## Calculated Fermi velocity and maximum atomic spin moment across crystals that contain iron

Using AM05 in SIESTA, we calculated the Fermi velocity and maximum atomic spin moment of 17 crystals that contain iron, and the results are listed below. The geometries come from an earlier relaxation with PBEsol.

| crystal | structure | mean Fermi velocity (×10⁵ m/s) | max. spin moment of an atom (μB) |
|---|---|---|---|
| VAlFeCo | F-43m | 1.64 | 0.52 |
| FeAs | NiAs type | 3.19 | 0.95 |
| Fe2PI | R-3m | 1.99 | 1.02 |
| FeSi | zinc blende | 1.96 | 1.07 |
| FeSi | rock salt | 2.47 | 1.13 |
| FeAs | P6_3/mmc | 2.29 | 1.64 |
| FeAs | rock salt | 2.86 | 2.20 |
| FeCo2Ni | I4/mmm | 3.05 | 2.45 |
| Fe2Co | Fmmm | 3.48 | 2.45 |
| FeNi | P4/mmm | 4.51 | 2.49 |
| FeCo | P2_1/m | 3.17 | 2.55 |
| FeCoPd | P3m1 | 2.35 | 2.69 |
| FeCo2Pt | Pmm2 | 2.60 | 2.73 |
| FeNi3 | Cu3Au type | 3.28 | 2.76 |
| FePt | R-3m | 4.41 | 2.83 |
| Fe2PdPt | Pmmm | 4.48 | 2.87 |
| InFeAgPd | F-43m | 3.73 | 3.11 |

Of all entries, InFeAgPd has the largest maximum atomic spin moment at 3.11 μB, and VAlFeCo has the smallest maximum atomic spin moment at 0.52 μB. On the whole, Fermi velocity and maximum atomic spin moment go together here: where the Fermi velocity is higher, the maximum atomic spin moment is usually larger too. Exceptions exist. For FeAs (NiAs type), the Fermi velocity is 3.19 ×10⁵ m/s and the maximum atomic spin moment 0.95 μB, for FeCoPd they are 2.35 ×10⁵ m/s and 2.69 μB, so the Fermi velocity of FeAs (NiAs type) is higher while its maximum atomic spin moment is smaller. On average, the maximum atomic spin moment is 2.89 μB for the 3 crystals that contain palladium, and 1.91 μB for the others.